For 10 bromine-doped crystals, the distance to the site's neighbours and substitution energy were calculated with r2SCAN using the unnamed plane-wave code. The values are given below.

```
crystal       crystal structure                             defect  mean distance to neighbours (Å)  substitution energy (eV)
RuO2                   P4_2/mnm         Br-doped, cell of 24 atoms                             2.29                       4.0
MoP2                     Cmc2_1         Br-doped, cell of 36 atoms                             2.43                       2.3
CdCu2GeS4                Pmn2_1         Br-doped, cell of 32 atoms                             2.66                       1.1
Ga2CuAsSe2                I-4m2         Br-doped, cell of 30 atoms                             2.69                       1.1
LaMo6S8                     R-3         Br-doped, cell of 30 atoms                             2.70                       0.5
La2O3                     P-3m1         Br-doped, cell of 45 atoms                             2.85                       6.2
Mg2Cd3Te3Se2                 Cm         Br-doped, cell of 30 atoms                             2.91                       0.6
In4SeS3                      Pm         Br-doped, cell of 32 atoms                             2.91                       0.6
CdSe                  rock salt         Br-doped, cell of 32 atoms                             2.97                      −0.6
Bi3SbTe3Se3                   –  Br-doped, sheet, cell of 20 atoms                             3.09                       0.1
```

Of all entries, Br-doped La2O3 has the highest substitution energy, at 6.2 eV, while Br-doped CdSe has the lowest substitution energy, at −0.6 eV. Where a crystal has a higher substitution energy than another, its distance to the site's neighbours is in most cases smaller. A counterexample is given by Br-doped La2O3 and Br-doped CdCu2GeS4. Although Br-doped La2O3 has the higher substitution energy (6.2 eV against 1.1 eV), a larger distance to the site's neighbours is obtained for it (2.85 Å against 2.66 Å). The energies given are for neutral defects, where atoms are exchanged with the pure elements.